Table of densities of states near the Fermi level, crystals that contain iron

The table gives densities of states near the Fermi level of 12 crystals that contain iron. These are calculated values, obtained with PBE in GPAW with local orbitals. The crystal structures were relaxed beforehand with PBEsol. Mean atomic mass is included for reference. It is derived from the formula alone.

| crystal | DOS within 0.2 eV of the Fermi level (states/eV per atom) | mean atomic mass (u) |
|---|---|---|
| AlFeCu3Pd3 (P-4m2) | 0.59 | 74.1 |
| CaFe2As2 (I4/mmm) | 0.48 | 60.3 |
| Fe4SbAs (P4mm) | 0.92 | 70.0 |
| Mn3Fe3Sn2 (P-6m2) | 0.76 | 71.2 |
| Fe2AsCl (P-6m2) | 0.98 | 55.5 |
| BiFeO3 (R3m) | 0.60 | 62.6 |
| Fe2AsI (P-6m2) | 1.14 | 78.4 |
| Fe2AsBr (P-6m2) | 0.97 | 66.6 |
| FePd (CsCl type) | 1.39 | 81.1 |
| Fe2Sb2P3Cl3 (Pmm2) | 0.62 | 55.4 |
| FeCo (CsCl type) | 0.81 | 57.4 |
| AlFe3C (Pm-3m) | 0.98 | 41.3 |

- Knowing the mean atomic mass of a crystal in this table does not help predict its density of states near the Fermi level.
- FePd has the highest density of states near the Fermi level in the table, at 1.39 states/eV per atom. CaFe2As2 has the lowest, at 0.48 states/eV per atom.
- The series Fe2AsCl 0.98 states/eV per atom, Fe2AsBr 0.97 states/eV per atom, Fe2AsI 1.14 states/eV per atom replaces one element by the next one down its group. The density of states near the Fermi level rises at some steps and falls at others.